## Computed band gaps for crystals that contain chlorine

Using the unnamed code, the band gaps were calculated at the LDA level for 11 crystals that contain chlorine, and the values are summarised in the following table. It should be borne in mind that the mean atomic mass is determined by the formula and not by the calculations.

| crystal | band gap (eV) | mean atomic mass (u) |
|---|---|---|
| LiCl (CsCl type) | 4.50 | 21.20 |
| AlOCl (Pmmn) | 5.77 | 26.14 |
| CaCl2 (P4_2/mnm) | 5.06 | 36.99 |
| KCl (zinc blende) | 4.63 | 37.27 |
| MnCl2 (R-3m) | 0.87 | 41.95 |
| ZnCl2 (I-42d) | 3.83 | 45.43 |
| SrCl2 (fluorite) | 5.10 | 52.84 |
| PdCl2 (P2_1/c) | 0.44 | 59.11 |
| HfCl4 (P2/c) | 3.66 | 64.06 |
| AgCl (CsCl type) | 0.37 | 71.66 |
| CsPb2Cl5 (I4/mcm) | 3.61 | 90.57 |

AlOCl shows the largest band gap (5.77 eV) and AgCl the smallest (0.37 eV). Broadly speaking, the band gap and the mean atomic mass move in opposite directions: where the former is larger, the latter is usually lower. SrCl2 and LiCl depart from this pattern: with 5.10 eV against 4.50 eV, SrCl2 has the larger band gap, yet its mean atomic mass of 52.84 u is higher than the 21.20 u found for LiCl.